Here are 6 films with (110) faces that contain antimony, each with its electron affinity, band gap and ionisation energy as calculated using r2SCAN in VASP. The structures used here come from an earlier relaxation with LDA, a different method from the one used for the values.

```json
[
  {"crystal": "In5Bi2Sb3(110)", "crystal structure": "–", "film": "11 Å, Bi at the surface", "electron affinity (eV)": 3.595, "band gap (eV)": 0.7, "ionisation energy (eV)": 4.315},
  {"crystal": "InSb(110)", "crystal structure": "zinc blende", "film": "11.4 Å", "electron affinity (eV)": 3.916, "band gap (eV)": 0.8, "ionisation energy (eV)": 4.716},
  {"crystal": "In5Sb3As2(110)", "crystal structure": "–", "film": "11 Å, As at the surface", "electron affinity (eV)": 4.057, "band gap (eV)": 0.8, "ionisation energy (eV)": 4.828},
  {"crystal": "AlSb(110)", "crystal structure": "zinc blende", "film": "19.5 Å", "electron affinity (eV)": 4.221, "band gap (eV)": 0.8, "ionisation energy (eV)": 5.056},
  {"crystal": "In5Sb3P2(110)", "crystal structure": "–", "film": "11 Å, P at the surface", "electron affinity (eV)": 4.306, "band gap (eV)": 0.6, "ionisation energy (eV)": 4.915},
  {"crystal": "Si6SbN5O3(110)", "crystal structure": "–", "film": "14 Å, Sb at the surface", "electron affinity (eV)": 4.333, "band gap (eV)": 0.8, "ionisation energy (eV)": 5.172}
]
```

The ionisation energy and the electron affinity move together for most of these crystals, a higher ionisation energy generally coming with a larger electron affinity. The trend is not without exceptions. The ionisation energy of AlSb(110) is higher than that of In5Sb3P2(110), 5.056 eV compared with 4.915 eV, but the electron affinity of AlSb(110) is smaller: 4.221 eV against 4.306 eV. Of all the crystals here, Si6SbN5O3(110) has the highest ionisation energy, at 5.172 eV, and In5Bi2Sb3(110) the lowest ionisation energy, at 4.315 eV.